The table below lists the maximum atomic spin moment, change in volume per atom and density of states near the Fermi level of 9 point defects in crystals that contain oxygen, which I calculated with PBE in VASP 6.6.1.

```
crystal    crystal structure                      defect  max. spin moment of an atom (μB)  change in volume (%)  DOS within 0.4 eV of the Fermi level (states/eV per atom)
Ba2CaOsO6              Fm-3m                     16.7% N                             0.530                   1.2                                                       0.22
NiAgO2                  R-3m                      25% Ge                             1.033                   2.3                                                       0.33
CoPtO2                  R-3m                    14.3% Cu                             0.649                   1.0                                                       0.37
Na2IrO3                 C2/m                      25% Bi                             0.634                   5.1                                                       0.38
TiHClO                  Pmm2                     12.5% S                             1.129                  -0.4                                                       0.39
SrFeO2                P4/mmm                     6.25% P                             3.018                   4.8                                                       0.53
IrRu3O8                 Cmmm  Cr-doped, cell of 24 atoms                             2.139                  -1.0                                                       0.56
MnNi6O8                Fm-3m                     6.25% N                             2.688                  -2.2                                                       0.60
CoNiO2                  R-3m  Sb-doped, cell of 28 atoms                             2.314                   5.1                                                       0.62
```

- The density of states near the Fermi level ranges from 0.22 states/eV per atom for Ba2CaOsO6 with 16.7% N to 0.62 states/eV per atom for Sb-doped CoNiO2.
- Crystals with a larger maximum atomic spin moment tend to have a higher density of states near the Fermi level as well, although the trend is not without exceptions.
- This does not hold for NiAgO2 with 25% Ge and Na2IrO3 with 25% Bi. Although the maximum atomic spin moment of NiAgO2 with 25% Ge is larger (1.033 μB compared with 0.634 μB), its density of states near the Fermi level of 0.33 states/eV per atom is lower than the 0.38 states/eV per atom of Na2IrO3 with 25% Bi.